## Films with (111) faces: mean nearest-neighbour distance, surface energy and density of states near the Fermi level

What follows is a table of 8 films with (111) faces together with their mean nearest-neighbour distance, surface energy and density of states near the Fermi level. The values are not measured but calculated, using LDA as implemented in GPAW 26.7.0.

| crystal | crystal structure | film | mean nearest-neighbour distance (Å) | surface energy (J/m²) | DOS within 0.2 eV of the Fermi level (states/eV per atom) |
|---|---|---|---|---|---|
| MnPt3(111) | Cu3Au type | 4.4 Å | 2.67 | 2.17 | 1.219 |
| CoSi2(111) | fluorite | 15.3 Å | 2.28 | 1.76 | 0.459 |
| Al3Co(111) | Cu3Au type | 6.5 Å | 2.55 | 1.07 | 0.637 |
| Al2Au(111) | antifluorite | 3.5 Å | 2.50 | 1.06 | 0.402 |
| Al(111) | fcc | 9.3 Å | 2.81 | 1.01 | 0.481 |
| LiCd(111) | Fd-3m | 11.2 Å | 2.74 | 0.74 | 0.343 |
| Te(111) | Pm-3m | 3.6 Å | 2.79 | 0.64 | 0.786 |
| Li3Sb(111) | Cu3Au type | 9.5 Å | 2.85 | 0.51 | 0.421 |

The highest surface energy in the table belongs to MnPt3(111) and the lowest to Li3Sb(111), the two values being 2.17 J/m² and 0.51 J/m². Comparing the mean nearest-neighbour distance with the surface energy, one finds that a larger mean nearest-neighbour distance goes with a lower surface energy in most of the table. Compare MnPt3(111) and Al2Au(111). Although the mean nearest-neighbour distance of MnPt3(111) is larger (2.67 Å against 2.50 Å), its surface energy (2.17 J/m²) is higher than the 1.06 J/m² of Al2Au(111).